Table of energy above the bulk, electron affinity and minimum direct gap for sheets that contain sulfur

This table covers 7 sheets that contain sulfur. Its columns hold the energy above the bulk, electron affinity and minimum direct gap, which we obtain from r2SCAN+D3(BJ) calculations in the unnamed plane-wave code.

```
crystal,form,energy above the bulk (J/m²),electron affinity (eV),minimum direct gap (eV)
ZrHf2TiS8,2 layers,0.37,5.633,0.925
V2Pd3S8,2 layers,0.48,5.396,1.566
Zr3Hf2S10,2 layers,0.35,5.263,1.517
Zr2Hf3SeS9,single layer,0.33,5.159,1.386
SiS,single layer,0.25,4.663,0.497
Cu2WS4,3 layers,0.35,4.241,1.812
Cu2SO4,3 layers,0.61,3.365,1.900
```

Where the minimum direct gap is larger, the energy above the bulk tends to be higher too. Compare Zr3Hf2S10 and ZrHf2TiS8. The minimum direct gap of Zr3Hf2S10 is larger, 1.517 eV against 0.925 eV, but its energy above the bulk is lower: 0.35 J/m² against 0.37 J/m². The minimum direct gap ranges from 0.497 eV for SiS to 1.900 eV for Cu2SO4.